**Crystals that contain tin, calculated degree of spin polarisation near the Fermi level, density of states near the Fermi level and net spin moment per atom**

Below are the degree of spin polarisation near the Fermi level, density of states near the Fermi level and net spin moment per atom of 7 crystals that contain tin, as calculated using AM05 in SIESTA. All structures were first relaxed at the r2SCAN level. Unlike the other columns, the mean atomic mass is fixed by the formula and not calculated.

| crystal | degree of spin polarisation (%) | DOS within 0.2 eV of the Fermi level (states/eV per atom) | net moment per atom (μB) | mean atomic mass (u) |
|---|---|---|---|---|
| InNi3Pd3Sn (Pmm2) | 46 | 1.2 | 0.18 | 91 |
| MnPd2Sn (Heusler) | 16 | 0.5 | 1.04 | 97 |
| MnAg2Sn (Heusler) | 35 | 0.3 | 1.04 | 97 |
| InNi3Au3Sn (Pmm2) | 24 | 0.9 | 0.07 | 125 |
| Co3Au3Sn2 (R-3m) | 59 | 1.0 | 0.47 | 126 |
| MnPt2Sn (Heusler) | 20 | 0.5 | 1.04 | 141 |
| MnAu2Sn (Heusler) | 42 | 0.3 | 1.05 | 142 |

Of the crystals listed, MnAu2Sn has the largest net spin moment per atom (1.05 μB) and InNi3Au3Sn the smallest (0.07 μB). There is a general tendency for the net spin moment per atom to be smaller where the density of states near the Fermi level is higher. Compare InNi3Pd3Sn with InNi3Au3Sn: density of states near the Fermi level 1.2 states/eV per atom against 0.9 states/eV per atom, net spin moment per atom 0.18 μB against 0.07 μB. Here the higher density of states near the Fermi level comes with a larger net spin moment per atom, contrary to the tendency.